## Point defects in crystals that contain aluminium: distance to the site's neighbours and change in volume per atom

Calculations with CHGNet 0.3.0+D3(BJ), run in the chgnet package, supplied the distance to the site's neighbours and change in volume per atom of the 13 point defects in crystals that contain aluminium collected in the table below.

```
crystal      crystal structure                                                defect  mean distance to neighbours (Å)  change in volume (%)
AlGaB4N6                    Pm                            Si-doped, cell of 24 atoms                             1.74                  4.85
ScAl2GaN4                   Pm                            Si-doped, cell of 32 atoms                             1.78                 -0.48
BaAl2O4                 P6_322                            Zn-doped, cell of 42 atoms                             1.94                  1.05
CsAlO2                   Fd-3m                            Sn-doped, cell of 32 atoms                             1.94                  4.75
AlGaO3                     R32                            Ge-doped, cell of 40 atoms                             1.94                  1.17
AlInO3                      Cm                                                25% Sn                             2.03                  1.46
AlIn2Cu3O6                C2/m                            Zn-doped, cell of 36 atoms                             2.12                 -1.91
Al2O3                     R-3c                                               16.7% P                             2.28                 19.86
Al2Ga4As3P3                 Cm                            Si-doped, cell of 36 atoms                             2.41                  0.45
AlCuSeS                     Cm  11.1% Cl, −2.25% biaxial strain in the (11-20) plane                             2.41                  0.69
Al2SeS                   P-6m2                            Br-doped, cell of 32 atoms                             2.54                  0.27
Sr2TaAlO6                Fm-3m                                               16.7% S                             2.54                 28.35
Al3GaSb4                   R3m                                              8.33% Zn                             2.61                 -0.52
```

In this set of crystals, the change in volume per atom does not appear to depend in any clear way on the distance to the site's neighbours. Si-doped AlGaB4N6 has the smallest distance to the site's neighbours in the table (1.74 Å), and Al3GaSb4 with 8.33% Zn the largest (2.61 Å).